### Calculated maximum zone-centre phonon frequency without LO shift, minimum direct gap and refractive index for crystals that contain fluorine

The table lists the maximum zone-centre phonon frequency without LO shift, minimum direct gap and refractive index of 6 crystals that contain fluorine, calculated with PBEsol in the unnamed code.

| crystal | structure | max. phonon at Γ, no LO shift (cm⁻¹) | minimum direct gap (eV) | long-wavelength refractive index |
|---|---|---|---|---|
| CaSiF6 | Fm-3m | 698 | 7.5 | 1.36 |
| YSc2F9 | Cmmm | 615 | 6.4 | 1.47 |
| SrMg2F6 | P-3m1 | 481 | 6.4 | 1.50 |
| RbAsF6 | R-3 | 654 | 5.4 | 1.42 |
| PbF2 | Pnma | 349 | 4.5 | 1.92 |
| PbF3 | Fm-3m | 474 | 2.4 | 1.77 |

Reversing the order by refractive index gives the order by maximum zone-centre phonon frequency without LO shift, with no crystal out of place. CaSiF6 has the highest maximum zone-centre phonon frequency without LO shift in the table (698 cm⁻¹), and PbF2 has the lowest (349 cm⁻¹).